Crystals of space group P4_2/mmc and their calculated lattice parameter c, Poisson's ratio and elastic constant C13

Calculations with VASP 6.6.1 at the PBE level yielded the lattice parameter c, Poisson's ratio and elastic constant C13 reported below for 6 crystals of space group P4_2/mmc.

| crystal | c (Å) | Poisson's ratio | C13 (GPa) |
|---|---|---|---|
| SrHgN | 7.151 | 0.320 | 18.65 |
| SrInN | 7.217 | 0.248 | 20.65 |
| SrLiN | 7.100 | 0.279 | 29.40 |
| SrAgN | 7.212 | 0.285 | 32.11 |
| PdS | 6.148 | 0.401 | 92.90 |
| PdO | 5.403 | 0.396 | 141.61 |

The Poisson's ratio ranges from 0.248 for SrInN to 0.401 for PdS. In general, a larger lattice parameter c goes along with a lower Poisson's ratio in this set. This trend does not hold for every pair, however. Of SrHgN and SrLiN, SrHgN has the larger lattice parameter c (7.151 Å against 7.100 Å), yet its Poisson's ratio (0.320) is higher than that of SrLiN (0.279). A similar lattice parameter c, 7.151 Å for SrHgN and 7.217 Å for SrInN, does not imply a similar Poisson's ratio: the values are 0.320 and 0.248.